We calculated the mean nearest-neighbour distance and effective electron mass of 11 crystals of space group Pmmm with r2SCAN, using VASP 6.6.1. The results are collected in the table. Calculations of this kind do not show whether all of these crystals can be made, and some of them exist only on paper.

| crystal | mean nearest-neighbour distance (Å) | electron mass (mₑ) |
|---|---|---|
| CsGeI2Br | 3.120 | 0.21 |
| Mg3CdTe2Se2 | 2.862 | 0.17 |
| Si2GeSnO8 | 1.838 | 0.32 |
| ZrGeO4 | 1.968 | 0.31 |
| Si3SnO8 | 1.800 | 0.38 |
| BaSrHfSnO6 | 2.225 | 0.37 |
| Hf3GeO8 | 2.007 | 0.37 |
| Cs2CdPbBr3Cl3 | 2.958 | 0.34 |
| ZrSiO4 | 1.895 | 0.70 |
| GeSn3O8 | 1.991 | 0.21 |
| RbPbI2Br | 3.302 | 0.53 |

The mean nearest-neighbour distance ranged from 1.800 Å for Si3SnO8 to 3.302 Å for RbPbI2Br. We found no clear connection between the effective electron mass and the mean nearest-neighbour distance of these crystals.